Calculated transverse speed of sound and longitudinal speed of sound of crystals that contain phosphorus

This table records the transverse speed of sound and longitudinal speed of sound calculated for 14 crystals that contain phosphorus. UPET was used with PET-OMAD-S throughout.

| crystal | structure | transverse speed of sound (km/s) | longitudinal speed of sound (km/s) |
|---|---|---|---|
| Li3PSe2S2 | P-42m | 1.953 | 4.1 |
| Ga2BP3 | Cc | 3.982 | 6.8 |
| NaPN2 | I-42d | 5.267 | 9.0 |
| La2AsP | P4/mmm | 1.687 | 4.1 |
| AlIn2AsP2 | I-4m2 | 2.622 | 4.9 |
| ScAlP2 | R-3m | 3.955 | 7.3 |
| In3AsP2 | Imm2 | 2.409 | 4.4 |
| CaPd2P2 | I4/mmm | 2.838 | 5.4 |
| Al2InP3 | Imm2 | 3.328 | 6.2 |
| Cd2SiGeAs3P | P1 | 2.451 | 4.6 |
| Al4Sb2AsP | Cm | 2.936 | 5.3 |
| YAg2PS4 | C2/m | 2.113 | 4.5 |
| Al7SbAs5P | R3m | 3.076 | 5.5 |
| LiZnP | half-Heusler | 3.792 | 6.1 |

Where the transverse speed of sound was higher, the longitudinal speed of sound was usually higher too. Ga2BP3 and ScAlP2 went against this. With a transverse speed of sound of 3.982 km/s, Ga2BP3 exceeded ScAlP2, at 3.955 km/s, yet the longitudinal speed of sound of Ga2BP3 was 6.8 km/s and thus lower than the 7.3 km/s of ScAlP2.